## Calculated mean nearest-neighbour distance, work function and band gap for films that contain antimony

Computed values of the mean nearest-neighbour distance, work function and band gap are given for 8 films that contain antimony. We used PBEsol within the unnamed code.

```
crystal,crystal structure,film,mean nearest-neighbour distance (Å),work function (eV),band gap (eV)
Zr2Sb(100),I4/mmm,10.2 Å,2.8906,3.637,0.000
SnSb(100),I-4m2,5.9 Å,3.0568,3.903,0.000
AuSn2Sb2(001),C2/c,13.0 Å,2.7698,4.171,0.000
AuSnSb(001),P2_13,10.0 Å,2.6919,4.311,0.000
In3SbTe2(100),Immm,8.6 Å,2.9118,4.469,0.000
InNiPdSb(100),–,"7 Å, In at the surface",2.5417,4.512,0.000
GaInSb2(11-20),R3m,6.7 Å,2.6933,4.605,0.000
CoSbS(100),Pmn2_1,7.2 Å,2.2127,4.839,0.000
```

Among these crystals, the mean nearest-neighbour distance is largest for SnSb(100) (3.0568 Å). It is smallest for CoSbS(100) (2.2127 Å). Crystals with a larger work function tend to have a smaller mean nearest-neighbour distance. The trend is not strict. In3SbTe2(100) and AuSn2Sb2(001) form an exception. In3SbTe2(100) leads in work function, with 4.469 eV against 4.171 eV. Its mean nearest-neighbour distance is larger nonetheless, with 2.9118 Å against 2.7698 Å.